13 crystals that contain selenium, each with its minimum optical phonon frequency and volume per atom. The numbers come from my PBEsol calculations in the unnamed plane-wave code.

| crystal | structure | min. optical phonon at Γ (cm⁻¹) | volume per atom (Å³) |
|---|---|---|---|
| Mg5SeS4 | C2/m | 108 | 17.96 |
| ZnCu2PbSe4 | I-42m | 53 | 23.38 |
| PtSnSe4 | Imma | 54 | 25.01 |
| InCuSe2 | R3m | 35 | 23.97 |
| ZnSe | P4_2/mnm | 19 | 23.54 |
| AlAgSeS | R3m | 42 | 22.92 |
| CdHgTeSe | Pmm2 | 23 | 31.34 |
| Sr6SeCN2 | P4/mmm | −179 | 24.64 |
| TaNbSe8 | P422 | 94 | 22.05 |
| ZnCdHg4Se6 | Cm | 23 | 27.51 |
| Mg2ZnHgSe4 | P4mm | −45 | 21.29 |
| RuSe2 | rutile | −54 | 19.79 |
| Mg4Hg2Te3Se3 | P3m1 | 17 | 30.20 |

There is no obvious link between the minimum optical phonon frequency and the volume per atom in these data. The 4 crystals that contain mercury have a mean volume per atom of 27.59 Å³. The others average 22.58 Å³. Where the table shows a frequency below zero, the mode is imaginary. So the structure, in this form, is not stable. I cannot tell from these calculations whether every crystal here can be made. Some of them exist only on paper.